Calculations with revPBE in GPAW supply the density of states near the Fermi level and volume per atom of 8 crystals that contain oxygen, and these values make up the table below.

\begin{tabular}{lrr}
\hline
crystal & DOS within 0.2 eV of the Fermi level (states/eV per atom) & volume per atom (Å³) \\
\hline
AgHgO (P4/mmm) & 0.4 & 19.6 \\
AgAuO (P4/mmm) & 0.2 & 17.1 \\
Mg3TeO2 (P-3m1) & 0.2 & 15.1 \\
BaNbO3 (cubic perovskite) & 0.3 & 14.2 \\
ReO3 (ReO3 type) & 0.2 & 13.6 \\
BaRuO3 (cubic perovskite) & 0.5 & 13.5 \\
LiAgO (P4/mmm) & 0.1 & 12.9 \\
VO2 (fluorite) & 0.7 & 9.2 \\
\hline
\end{tabular}

No clear tendency links the volume per atom with the density of states near the Fermi level in this set of crystals. For the 3 crystals that contain silver, the mean volume per atom amounts to 16.5 Å³, compared with 13.1 Å³ for the remainder of the table.